For 11 crystals of space group Cm, the effective hole mass and band gap were computed with LDA. The program used was CP2K. The table summarises the results. All structures had been relaxed beforehand, using r2SCAN+D3(BJ). We should point out that the mean atomic mass is simply obtained from the formula and was not calculated.

| crystal | hole mass (mₑ) | band gap (eV) | mean atomic mass (u) |
|---|---|---|---|
| Mo4SeS7 | 0.76 | 0.8 | 57.27 |
| Mo5Te2Se8 | 0.99 | 0.8 | 91.11 |
| MoSeS | 0.83 | 0.8 | 68.99 |
| Mo2TeS3 | 0.95 | 0.8 | 69.28 |
| GaB4As2N3 | 0.49 | 0.6 | 30.48 |
| Mo4TeSe4S3 | 1.00 | 0.6 | 76.96 |
| AlB4As2N3 | 0.47 | 0.6 | 26.21 |
| Ga5InSe6 | 0.18 | 0.5 | 78.11 |
| Ga3In3Te4Se2 | 0.32 | 0.5 | 101.83 |
| BiSbTe2Se | 0.28 | 0.4 | 132.98 |
| Ga2InTeSe2 | 0.14 | 0.3 | 89.97 |

The effective hole mass ranges from 0.14 mₑ for Ga2InTeSe2 to 1.00 mₑ for Mo4TeSe4S3. Broadly speaking, the effective hole mass increases with the band gap in this set, so that a larger band gap generally means a larger effective hole mass.

Not every crystal fits this picture. For Mo4SeS7 the band gap is 0.8 eV, which is larger than the 0.6 eV of Mo4TeSe4S3, but for Mo4TeSe4S3 the effective hole mass is 1.00 mₑ, and that of Mo4SeS7, 0.76 mₑ, is smaller. Averaged over the 5 crystals that contain molybdenum, the effective hole mass comes to 0.91 mₑ, compared with 0.31 mₑ for the others.